### Values of density, density of states near the Fermi level and volume per atom obtained for crystals of space group R3

For 7 crystals of space group R3, the density, density of states near the Fermi level and volume per atom were calculated with PBE using CP2K, and the results are given in the following table. No calculation was needed for the mean atomic mass, which was derived from the formula of each crystal.

```
crystal,density (g/cm³),DOS within 0.2 eV of the Fermi level (states/eV per atom),volume per atom (Å³),mean atomic mass (u)
Zr3Nb3SnSb,7.94,1.3,20.72,99.11
Hf3Nb3SnSb,10.75,1.3,20.37,131.83
Ti3Nb3SnSb,7.44,1.4,18.50,82.85
TaWMoP3,10.20,0.5,15.02,92.28
NiPd3Si4,7.31,0.4,13.93,61.29
Al4Ni3Pt,7.61,0.3,13.06,59.89
Ni3PtSi4,8.04,0.4,12.48,60.44
```

The table showed a tendency for the density of states near the Fermi level to be higher in crystals where the volume per atom was larger. One exception was Zr3Nb3SnSb, whose volume per atom of 20.72 Å³ was larger than the 18.50 Å³ of Ti3Nb3SnSb, while its density of states near the Fermi level, 1.3 states/eV per atom, was lower than that of Ti3Nb3SnSb, 1.4 states/eV per atom. Of the crystals in the table, Ti3Nb3SnSb had the highest density of states near the Fermi level, at 1.4 states/eV per atom, and Al4Ni3Pt the lowest, at 0.3 states/eV per atom.